For 9 sheets that contain oxygen, the band gap and effective electron mass were calculated with rev-vdW-DF2. The calculations were done in VASP 6.6.1. The table shows the results.

<table>
<tr><th>crystal</th><th>form</th><th>band gap (eV)</th><th>electron mass (mₑ)</th></tr>
<tr><td>ScHO2</td><td>single layer</td><td>3.76</td><td>0.860</td></tr>
<tr><td>SnO2</td><td>single layer</td><td>2.58</td><td>0.348</td></tr>
<tr><td>V2Sn3O8</td><td>single layer</td><td>2.19</td><td>1.397</td></tr>
<tr><td>PbO</td><td>2 layers</td><td>2.04</td><td>0.483</td></tr>
<tr><td>CdH2O2</td><td>2 layers</td><td>1.90</td><td>0.343</td></tr>
<tr><td>LiSbO2</td><td>single layer</td><td>1.63</td><td>0.345</td></tr>
<tr><td>PtO2</td><td>2 layers</td><td>1.45</td><td>1.102</td></tr>
<tr><td>Cr3InCl4O4</td><td>single layer</td><td>0.97</td><td>1.003</td></tr>
<tr><td>NiH2O2</td><td>single layer</td><td>0.68</td><td>0.722</td></tr>
</table>

Among these crystals, the effective electron mass is largest for V2Sn3O8, with 1.397 mₑ. It is smallest for CdH2O2, with 0.343 mₑ. In this table, the band gap and the effective electron mass are not clearly related.